For 8 crystals that contain gold we calculated the density of states near the Fermi level and Fermi velocity with LDA in SIESTA, and the table collects the results. One thing to keep in mind is that the structures were relaxed with PBEsol before these calculations were done. The column with the mean atomic mass needs no calculation at all. You can read it off the formula.

\begin{tabular}{lrrr}
\hline
crystal & mean atomic mass (u) & DOS within 0.2 eV of the Fermi level (states/eV per atom) & mean Fermi velocity (×10⁵ m/s) \\
\hline
Ag3Au (R-3m) & 130.1 & 0.261 & 13.7 \\
ScAu2 (I4/mmm) & 146.3 & 0.353 & 5.8 \\
MnZn2Au (P4/mmm) & 95.7 & 0.455 & 5.4 \\
Au2PdSn (Heusler) & 154.8 & 0.467 & 7.3 \\
HfAu2 (I4/mmm) & 190.8 & 0.487 & 3.1 \\
ZrAu2 (I4/mmm) & 161.7 & 0.552 & 2.5 \\
MnAlNiAu (Pmmm) & 84.4 & 0.833 & 2.1 \\
Ni2AuPd (I-4m2) & 105.2 & 1.624 & 2.2 \\
\hline
\end{tabular}

The density of states near the Fermi level and the Fermi velocity mostly pull in opposite directions here. Where the density of states near the Fermi level is higher, the Fermi velocity is usually lower. Not every pair fits. For Au2PdSn the density of states near the Fermi level is 0.467 states/eV per atom and for ScAu2 it is 0.353 states/eV per atom, so Au2PdSn is ahead there. Its Fermi velocity, however, is higher: 7.3 ×10⁵ m/s for Au2PdSn, 5.8 ×10⁵ m/s for ScAu2.